### Computed maximum gap near the Fermi level, change in volume per atom and distance to the site's neighbours of point defects in crystals that contain potassium

We calculated the maximum gap near the Fermi level, change in volume per atom and distance to the site's neighbours of 10 point defects in crystals that contain potassium with r2SCAN in VASP, and the table collects the results.

```
crystal  crystal structure                      defect  max. gap near the Fermi level (eV)  change in volume (%)  mean distance to neighbours (Å)
KSb2                  C2/m                    8.33% Sr                                 0.3                  -1.2                             3.83
KBr              CsCl type  Se-doped, cell of 32 atoms                                 3.8                   0.2                             3.45
KI               rock salt  Ag-doped, cell of 32 atoms                                 3.7                  -1.5                             3.39
KNa3I4               Pm-3m  Te-doped, cell of 32 atoms                                 3.5                   0.4                             3.35
K2BrCl                R-3m  Se-doped, cell of 28 atoms                                 3.2                   1.5                             3.31
RbKH2               P4/mmm  Cs-doped, cell of 32 atoms                                 3.0                   2.3                             3.10
KCrS2                 R-3m  Sr-doped, cell of 28 atoms                                 1.6                   0.4                             3.01
KCl              rock salt                     12.5% O                                 4.2                  -3.7                             2.99
KLaO2                 R-3m  Cr-doped, cell of 28 atoms                                 2.8                  -5.1                             2.13
K2PtC2               P-3m1                       25% B                                 0.7                   4.9                             1.41
```

Among these crystals, K2PtC2 with 25% B has the smallest distance to the site's neighbours, 1.41 Å, while that of KSb2 with 8.33% Sr is largest, 3.83 Å. The distance to the site's neighbours does not follow the maximum gap near the Fermi level in any clear way here.